### Density of states near the Fermi level and Fermi velocity for a set of crystals that contain nitrogen

Calculations with PBE+D3(BJ) in GPAW 26.7.0 provide the density of states near the Fermi level and Fermi velocity of the 14 crystals that contain nitrogen shown in the table below.

```
crystal            DOS within 0.2 eV of the Fermi level (states/eV per atom)  mean Fermi velocity (×10⁵ m/s)
MoN (WC type)                                                           0.54                            6.29
B2SbN (Cmm2)                                                            0.23                            6.48
AlAuNCl (R3m)                                                           0.51                            2.04
Zn2N (R-3m)                                                             0.27                            6.93
MoN (zinc blende)                                                       1.03                            3.88
HfPbPN (R3m)                                                            0.30                            4.25
Ba2N (R-3m)                                                             0.64                            2.81
TiN (I4/mmm)                                                            0.56                            3.88
TaNF (P3m1)                                                             0.83                            2.23
CuSiN2 (P-6m2)                                                          0.27                            5.59
GaN (WC type)                                                           0.27                            4.94
WN (I4/mmm)                                                             0.40                            3.76
Ca2N (R-3m)                                                             0.31                            4.42
Cu2NF (P-4m2)                                                           0.33                            3.48
```

As a rule, though with some exceptions, the crystals with a higher Fermi velocity are those with a lower density of states near the Fermi level. MoN (zinc blende) departs from this tendency. Its Fermi velocity is higher than that of AlAuNCl (3.88 ×10⁵ m/s against 2.04 ×10⁵ m/s), yet its density of states near the Fermi level is higher (1.03 states/eV per atom against 0.51 states/eV per atom). The comparison of MoN (WC type) with HfPbPN likewise departs from the trend. Here MoN (WC type) exhibits the higher Fermi velocity (6.29 ×10⁵ m/s versus 4.25 ×10⁵ m/s), yet its density of states near the Fermi level of 0.54 states/eV per atom is higher than the 0.30 states/eV per atom found for HfPbPN. MoN (zinc blende) stands at the upper end of the range, with a density of states near the Fermi level of 1.03 states/eV per atom, and B2SbN at the lower end, with 0.23 states/eV per atom.